Point defects in crystals that contain germanium and their change in volume per atom and maximum gap near the Fermi level

The table below lists 16 point defects in crystals that contain germanium with their change in volume per atom and maximum gap near the Fermi level. All values were calculated with LDA in CP2K 2026.2.

| crystal | crystal structure | defect | change in volume (%) | max. gap near the Fermi level (eV) |
|---|---|---|---|---|
| CaGe2O5 | P-1 | 10% Se | 9.2 | 2.0 |
| Si3GeO8 | Cmmm | 16.7% Sb | 9.2 | 2.0 |
| CdGeO3 | R-3 | 12.5% Sb | 2.9 | 1.5 |
| GeSnO4 | I-4m2 | In-doped, cell of 30 atoms | 1.1 | 1.4 |
| ZnCu2GeS4 | Pmn2_1 | In-doped, cell of 32 atoms | 1.8 | 0.6 |
| CdGeP2 | I-42d | 25% In | 1.9 | 0.5 |
| SiGe2 | F222 | 5% As, −1% biaxial strain in the (110) plane | −0.2 | 0.4 |
| Si3Ge7 | R3m | Ga-doped, cell of 30 atoms | 0.4 | 0.4 |
| GeTe | R3m | I-doped, cell of 32 atoms | 0.0 | 0.4 |
| Si2Ge | P3m1 | Al-doped, cell of 24 atoms | 1.1 | 0.4 |
| SiGe3 | R3m | Sb-doped, cell of 28 atoms | 1.8 | 0.4 |
| SiGe | wurtzite | 5.56% Ga | 0.3 | 0.3 |
| Ge6Te5S | P1 | Ga-doped, cell of 24 atoms | −1.4 | 0.3 |
| ZnGeSeC | I2_12_12_1 | 12.5% Ga, +3% biaxial strain in the (100) plane | −0.1 | 0.2 |
| Si9Ge | R3m | Bi-doped, cell of 40 atoms | 1.4 | 0.2 |
| GeBi2Sb2Te7 | P3m1 | 16.7% Pb | −0.5 | 0.2 |

On the whole, a larger change in volume per atom goes with a larger maximum gap near the Fermi level in this table. Expect some exceptions. The tendency does not hold for Bi-doped Si9Ge and SiGe2 with 5% As. The change in volume per atom of Bi-doped Si9Ge is 1.4 % and that of SiGe2 with 5% As is −0.2 %, but the maximum gap near the Fermi level of Bi-doped Si9Ge (0.2 eV) is smaller than that of SiGe2 with 5% As (0.4 eV). Likewise, Sb-doped SiGe3 and In-doped GeSnO4 do not follow the pattern. Although the change in volume per atom of Sb-doped SiGe3 (1.8 %) is larger than that of In-doped GeSnO4 (1.1 %), the maximum gap near the Fermi level of Sb-doped SiGe3 (0.4 eV) is smaller than that of In-doped GeSnO4 (1.4 eV).